**Crystals of space group P2_1, lattice parameter b and density of states near the Fermi level**

For 8 crystals of space group P2_1 I calculated the lattice parameter b and density of states near the Fermi level with PBEsol, using GPAW 26.7.0. The results are in the table below.

| crystal | b (Å) | DOS within 0.2 eV of the Fermi level (states/eV per atom) |
|---|---|---|
| GaRu2Bi | 5.117 | 0.792 |
| IrMoGe2 | 4.842 | 0.656 |
| Re2SiGe | 4.823 | 0.689 |
| CoPdGe2 | 4.753 | 0.523 |
| CoPdSiGe | 4.691 | 0.496 |
| MnFeGe2 | 4.656 | 0.729 |
| CoPdSi2 | 4.621 | 0.420 |
| VMnSi2 | 4.601 | 0.803 |

Density of states near the Fermi level ranges from 0.420 states/eV per atom for CoPdSi2 up to 0.803 states/eV per atom for VMnSi2. I see no clear relation between lattice parameter b and density of states near the Fermi level in this table. With almost equal lattice parameters b, 4.621 Å for CoPdSi2 and 4.601 Å for VMnSi2, the two still differ clearly in density of states near the Fermi level: 0.420 states/eV per atom against 0.803 states/eV per atom. Averaged over the 3 crystals that contain palladium, the density of states near the Fermi level is 0.480 states/eV per atom, against 0.734 states/eV per atom for the rest.